For 7 crystals of space group P-3m1, the volume per atom, maximum zone-centre phonon frequency without LO shift, density and minimum optical phonon frequency were calculated with PBE using GPAW. The results are collected in the following table.

| crystal | volume per atom (Å³) | max. phonon at Γ, no LO shift (cm⁻¹) | density (g/cm³) | min. optical phonon at Γ (cm⁻¹) |
|---|---|---|---|---|
| CaMg2N2 | 13.402 | 484 | 2.89 | 178.2 |
| BaSrSi4 | 24.698 | 398 | 3.78 | 80.5 |
| Mg2PbN2 | 14.884 | 450 | 6.33 | 57.2 |
| LuF3 | 14.396 | 427 | 6.69 | 126.6 |
| LiCu2AgTe2 | 19.826 | 347 | 6.94 | 39.3 |
| CoNiTe4 | 23.056 | 226 | 7.54 | 19.3 |
| Pb3Se2S | 28.923 | 193 | 7.77 | 24.7 |

The maximum zone-centre phonon frequency without LO shift and the volume per atom show a broad tendency to run in opposite directions. Crystals with a higher maximum zone-centre phonon frequency without LO shift mostly have a smaller volume per atom. The trend does not hold for all pairs. The maximum zone-centre phonon frequency without LO shift of BaSrSi4 is higher than that of LiCu2AgTe2 (398 cm⁻¹ against 347 cm⁻¹), but its volume per atom is larger (24.698 Å³ against 19.826 Å³). Of all crystals listed, Pb3Se2S shows the largest volume per atom (28.923 Å³). At the other end of the range stands CaMg2N2, with 13.402 Å³.